# Shear modulus and transverse speed of sound of crystals that contain nitrogen

The table below lists the shear modulus and transverse speed of sound of 7 crystals that contain nitrogen, as calculated with PET-OMat-S in UPET 0.3.1.

\begin{tabular}{lrrr}
\hline
crystal & structure & shear modulus (GPa) & transverse speed of sound (km/s) \\
\hline
ZrHf3CN & Amm2 & 98.1 & 2.958 \\
Zr2Hf2NbN5 & R-3m & 131.2 & 3.633 \\
TiInN2 & P4/mmm & 91.0 & 3.631 \\
Mg3CdSi2Ge2N8 & P1 & 91.9 & 4.581 \\
Ga4InN5 & Immm & 106.4 & 3.806 \\
Sc2AlInN4 & P2/m & 113.4 & 4.606 \\
TbN & rock salt & 120.4 & 3.558 \\
\hline
\end{tabular}

Within this table, the shear modulus gives no clear indication of the transverse speed of sound. The shear modulus is nearly the same for TiInN2 and Mg3CdSi2Ge2N8, at 91.0 GPa and 91.9 GPa. Their transverse speed of sound, however, is 3.631 km/s and 4.581 km/s.